### Computed values for elemental crystals: Fermi velocity and density of states near the Fermi level

This table collects the calculated Fermi velocity and density of states near the Fermi level of 13 elemental crystals. All values come from r2SCAN calculations carried out in VASP. The geometries were taken from an earlier relaxation with PBE.

| crystal | structure | mean Fermi velocity (×10⁵ m/s) | DOS within 0.2 eV of the Fermi level (states/eV per atom) |
|---|---|---|---|
| Bi | Pm-3m | 17.4 | 0.54 |
| Ti | P6/mmm | 2.2 | 0.79 |
| Co | bcc | 4.9 | 0.95 |
| In | bcc | 15.6 | 0.45 |
| Ru | fcc | 6.9 | 1.07 |
| Ta | fcc | 5.8 | 1.11 |
| Fe | fcc | 4.3 | 0.78 |
| Li | bcc | 9.2 | 0.44 |
| In | I4/mmm | 15.3 | 0.44 |
| Ta | bcc | 6.1 | 1.27 |
| Lu | hcp | 3.0 | 1.68 |
| K | bcc | 9.0 | 0.68 |
| Fe | bcc | 4.5 | 0.72 |

Where the density of states near the Fermi level is higher, the Fermi velocity is generally lower. The tendency does not hold for Ru and Fe (bcc). Here the crystal with the higher density of states near the Fermi level, Ru (1.07 states/eV per atom against 0.72 states/eV per atom), has the higher Fermi velocity (6.9 ×10⁵ m/s against 4.5 ×10⁵ m/s). The comparison of Ta (bcc) with Ti gives a further exception. The density of states near the Fermi level is 1.27 states/eV per atom for Ta (bcc) and 0.79 states/eV per atom for Ti, so Ta (bcc) has the higher density of states near the Fermi level, yet its Fermi velocity of 6.1 ×10⁵ m/s is higher than the value of 2.2 ×10⁵ m/s for Ti.